### Computed electron affinity, minimum direct gap and ionisation energy for a set of films with (110) faces

In what follows, 9 films with (110) faces are compared by their electron affinity, minimum direct gap and ionisation energy, all calculated with PBEsol in VASP. The crystal structures had been relaxed with PBE before these calculations.

| crystal | crystal structure | film | electron affinity (eV) | minimum direct gap (eV) | ionisation energy (eV) |
|---|---|---|---|---|---|
| CaHF(110) | half-Heusler | 9.7 Å | 0.91 | 4.3 | 4.8 |
| C(110) | diamond | 12.6 Å, H-capped | 0.92 | 2.1 | 3.0 |
| AlN(110) | zinc blende | 7.8 Å | 3.30 | 2.6 | 5.5 |
| HfSiO4(110) | I4_1/amd | 4.7 Å | 4.02 | 3.9 | 7.9 |
| AlCuS2(110) | I-42d | 9.4 Å | 4.12 | 1.7 | 5.6 |
| InAs(110) | zinc blende | 13.1 Å | 4.41 | 0.5 | 4.9 |
| TlAs(110) | – | 9 Å, As at the surface | 4.45 | 0.3 | 4.7 |
| AlAs(110) | zinc blende | 10.1 Å | 4.60 | 1.3 | 5.4 |
| Cd2As2O7(110) | C2/m | 16.7 Å | 5.67 | 1.8 | 7.3 |

Broadly, the minimum direct gap and the electron affinity move in opposite directions, with some exceptions. An exception appears with Cd2As2O7(110) and InAs(110). Although Cd2As2O7(110) has the larger minimum direct gap (1.8 eV against 0.5 eV), its electron affinity of 5.67 eV is larger than the 4.41 eV of InAs(110).